## Overview of the calculated elastic constant C11, elastic constant C13, formation energy and elastic constant C12 of crystals that contain indium

Listed below are the elastic constant C11, elastic constant C13, formation energy and elastic constant C12 of 15 crystals that contain indium, as calculated with SevenNet-0+D3(BJ) in SevenNet 0.13.0.

| crystal | structure | C11 (GPa) | C13 (GPa) | formation energy (eV/atom) | C12 (GPa) |
|---|---|---|---|---|---|
| GaInTe2 | P-6m2 | 51.56 | 12.34 | -0.29 | 22.8 |
| In2TeSe | P-3m1 | 51.05 | 15.24 | -0.37 | 23.8 |
| In2BiSb | P-4m2 | 53.40 | 34.09 | 0.04 | 28.1 |
| In4Se3S | P3m1 | 66.03 | 16.05 | -0.52 | 32.5 |
| GaIn3Se3S | P3m1 | 71.54 | 15.07 | -0.53 | 32.5 |
| GaInS2 | P-6m2 | 82.13 | 15.39 | -0.64 | 34.5 |
| InS | P6_3/mmc | 83.34 | 15.28 | -0.60 | 35.7 |
| Ga3InS4 | P3m1 | 79.89 | 7.84 | -0.68 | 36.0 |
| AlGaIn2Sb4 | R3m | 60.94 | 35.42 | -0.05 | 36.3 |
| In2Sb2Te5Se | R3m | 57.54 | 32.04 | -0.26 | 40.8 |
| Al2GaInS6 | R3 | 146.80 | 56.54 | -0.89 | 77.5 |
| Sr2TaInO6 | P4/mmm | 315.60 | 78.67 | -2.72 | 79.5 |
| AlInCu2O4 | P-3m1 | 173.00 | 110.79 | -1.55 | 81.6 |
| Ga2InBiO6 | P-3m1 | 206.76 | 135.48 | -1.68 | 124.3 |
| YSc3Al4In4N12 | P3m1 | 279.82 | 107.22 | -0.98 | 138.8 |

The formation energy is highest for In2BiSb (0.04 eV/atom) and lowest for Sr2TaInO6 (-2.72 eV/atom). Crystals with a higher formation energy tend to have a lower elastic constant C11. One deviation is seen for AlGaIn2Sb4 compared with In2TeSe: the formation energy is higher for AlGaIn2Sb4 (-0.05 eV/atom) than for In2TeSe (-0.37 eV/atom), whereas the elastic constant C11 of AlGaIn2Sb4 (60.94 GPa) is higher than that of In2TeSe (51.05 GPa).